**Computed minimum optical phonon frequency, maximum zone-centre phonon frequency without LO shift and volume per atom of crystals that contain nickel**

For 8 crystals that contain nickel, minimum optical phonon frequency, maximum zone-centre phonon frequency without LO shift and volume per atom were calculated with HSE12s in the unnamed code. The table sums up what came out.

```
crystal   structure  min. optical phonon at Γ (cm⁻¹)  max. phonon at Γ, no LO shift (cm⁻¹)  volume per atom (Å³)
NiAgO2         R-3m                         -1144.05                                   580                 11.54
Al3NiCu2     P4/mmm                           118.19                                   361                 12.68
Al2NiRh     Heusler                           164.40                                   336                 12.45
Al2NiPt     Heusler                           115.90                                   320                 13.08
Al2NiCu     Heusler                           138.73                                   312                 12.36
Ti2Ni        I4/mcm                           125.74                                   288                 14.55
NiGe           Pnma                           106.70                                   276                 13.07
Hf2Ni        I4/mcm                            95.98                                   210                 18.01
```

The largest volume per atom in the table belongs to Hf2Ni, at 18.01 Å³, and the smallest to NiAgO2, at 11.54 Å³. In most cases a higher maximum zone-centre phonon frequency without LO shift goes along with a smaller volume per atom. The trend breaks for Al3NiCu2 and Al2NiCu. With 361 cm⁻¹ against 312 cm⁻¹, the maximum zone-centre phonon frequency without LO shift of Al3NiCu2 is higher, while its volume per atom of 12.68 Å³ is larger than the 12.36 Å³ of Al2NiCu. When reading the table, treat any frequency listed as negative as imaginary. That tells us the structure would not stay in this form.